Calculations with SG4 in VASP 6.6.1 supplied the maximum gap near the Fermi level, change in volume per atom and distance to the site's neighbours shown here for 11 point defects in crystals that contain oxygen.

```json
[
  {"crystal": "ZrGeO4", "crystal structure": "I4_1/a", "defect": "Si-doped, cell of 24 atoms", "max. gap near the Fermi level (eV)": 3.99, "change in volume (%)": -1.44, "mean distance to neighbours (Å)": 1.672},
  {"crystal": "ZnO", "crystal structure": "zinc blende", "defect": "25% H", "max. gap near the Fermi level (eV)": 1.96, "change in volume (%)": -1.92, "mean distance to neighbours (Å)": 1.918},
  {"crystal": "Ca2SiO4", "crystal structure": "I4/mmm", "defect": "Ga-doped, cell of 35 atoms", "max. gap near the Fermi level (eV)": 4.36, "change in volume (%)": 3.10, "mean distance to neighbours (Å)": 1.932},
  {"crystal": "SrSnO3", "crystal structure": "Imma", "defect": "Ge-doped, cell of 30 atoms", "max. gap near the Fermi level (eV)": 1.69, "change in volume (%)": -2.73, "mean distance to neighbours (Å)": 1.938},
  {"crystal": "ZnSnO3", "crystal structure": "R3c", "defect": "Ge-doped, cell of 40 atoms", "max. gap near the Fermi level (eV)": 1.22, "change in volume (%)": -1.90, "mean distance to neighbours (Å)": 1.948},
  {"crystal": "SrSiO3", "crystal structure": "cubic perovskite", "defect": "Sn-doped, cell of 40 atoms", "max. gap near the Fermi level (eV)": 2.45, "change in volume (%)": 4.53, "mean distance to neighbours (Å)": 1.998},
  {"crystal": "Ta2O5", "crystal structure": "Cmmm", "defect": "25% Bi", "max. gap near the Fermi level (eV)": 0.91, "change in volume (%)": 4.05, "mean distance to neighbours (Å)": 2.077},
  {"crystal": "LiNbO3", "crystal structure": "R3c", "defect": "H-doped, cell of 70 atoms", "max. gap near the Fermi level (eV)": 3.35, "change in volume (%)": 0.21, "mean distance to neighbours (Å)": 2.344},
  {"crystal": "Ba2In2O5", "crystal structure": "Ima2", "defect": "Se-doped, cell of 36 atoms", "max. gap near the Fermi level (eV)": 0.84, "change in volume (%)": 4.20, "mean distance to neighbours (Å)": 2.520},
  {"crystal": "BaTiO3", "crystal structure": "Amm2", "defect": "Y-doped, cell of 40 atoms", "max. gap near the Fermi level (eV)": 2.04, "change in volume (%)": -2.03, "mean distance to neighbours (Å)": 2.734},
  {"crystal": "SrO", "crystal structure": "rock salt", "defect": "Se-doped, cell of 32 atoms", "max. gap near the Fermi level (eV)": 2.89, "change in volume (%)": 4.90, "mean distance to neighbours (Å)": 2.811}
]
```

Comparing distance to the site's neighbours with maximum gap near the Fermi level across the entries reveals no clear pattern. At 4.36 eV, the maximum gap near the Fermi level of Ga-doped Ca2SiO4 is the largest listed. Se-doped Ba2In2O5 sits at the other end with 0.84 eV. For ZnO with 25% H and Ga-doped Ca2SiO4, the distance to the site's neighbours hardly differs (1.918 Å against 1.932 Å), while the maximum gap near the Fermi level does (1.96 eV against 4.36 eV).